## Debye temperature and effective hole mass in a set of crystals that contain phosphorus

I calculated the Debye temperature and effective hole mass of 9 crystals that contain phosphorus with PBE+D4 in CP2K 2026.2 and list the results in the table below.

| crystal | elastic Debye temperature (K) | hole mass (mₑ) |
|---|---|---|
| NaSrIn3P4 (P-43m) | 193 | 0.2 |
| NaCaIn3P4 (P-43m) | 247 | 0.2 |
| InP (wurtzite) | 288 | 0.1 |
| Al2AsP (R3m) | 454 | 0.3 |
| Al3AsP2 (I-4m2) | 482 | 0.3 |
| AlP (wurtzite) | 542 | 0.4 |
| GaBP2 (R3m) | 617 | 0.3 |
| Al2PN (Pmc2_1) | 665 | 0.4 |
| BP (wurtzite) | 1088 | 0.4 |

In terms of Debye temperature, BP (1088 K) and NaSrIn3P4 (193 K) mark the two ends of the set. Crystals with a larger effective hole mass tend to have a higher Debye temperature as well. An exception: NaSrIn3P4 has a larger effective hole mass than InP (0.2 mₑ against 0.1 mₑ), yet its Debye temperature of 193 K is lower than the 288 K of InP. Among the crystals, 3 contain indium. Their mean Debye temperature is 243 K, compared with 641 K for the others.